### Mean nearest-neighbour distance, formation energy and density of crystals that contain nitrogen

For 12 crystals that contain nitrogen, the table gives mean nearest-neighbour distance, formation energy and density. The values come from PET-OMAD-S calculations run in UPET. Mean atomic masses come straight from the formulas, not from the calculations.

| crystal | structure | mean nearest-neighbour distance (Å) | formation energy (eV/atom) | mean atomic mass (u) | density (g/cm³) |
|---|---|---|---|---|---|
| Al2InBN4 | Cm | 1.764 | -0.769 | 29 | 4.729 |
| AlB5Sb2N4 | Cm | 1.628 | -0.347 | 32 | 3.860 |
| Sc2Al2GaInN6 | C2 | 2.088 | -1.055 | 34 | 5.588 |
| Al2AsN | Cm | 2.044 | -0.766 | 36 | 3.838 |
| Sc4In3N7 | R-3m | 2.258 | -1.101 | 44 | 6.285 |
| Al2InAsN2 | I-4m2 | 2.074 | -0.428 | 45 | 4.814 |
| Sr2N | R-3m | 2.574 | -0.640 | 63 | 3.435 |
| Ga3In3As2N4 | P3m1 | 2.169 | -0.055 | 63 | 6.201 |
| HfNb2N3 | I4/mmm | 2.164 | -1.458 | 68 | 10.341 |
| Hf3Ti3Mo2N4 | C2 | 2.069 | -1.182 | 77 | 9.661 |
| ZrHf4N5 | R-3m | 2.242 | -1.949 | 88 | 12.691 |
| Sr5CaBi2N2 | I4/mmm | 2.746 | -0.981 | 92 | 5.716 |

ZrHf4N5 and Sr2N mark the two ends of the range in density, with 12.691 g/cm³ and 3.435 g/cm³. As a rule, the entries with a higher density are those with a lower formation energy. Ga3In3As2N4 and Al2InBN4 go against this: Ga3In3As2N4 has the higher density of the two (6.201 g/cm³ against 4.729 g/cm³), yet its formation energy is higher, -0.055 eV/atom against -0.769 eV/atom. The tendency also fails for AlB5Sb2N4 and Sr2N. Although AlB5Sb2N4 has the higher density of the two (3.860 g/cm³ versus 3.435 g/cm³), its formation energy is higher: -0.347 eV/atom against -0.640 eV/atom. Sc4In3N7 and Ga3In3As2N4 have nearly the same density, 6.285 g/cm³ and 6.201 g/cm³, but clearly different formation energies, -1.101 eV/atom and -0.055 eV/atom. For the 3 entries that contain hafnium, the mean density comes to 10.898 g/cm³, while the rest come to 4.941 g/cm³. Calculations of this kind do not show whether all of these crystals can be made, and some exist only on paper.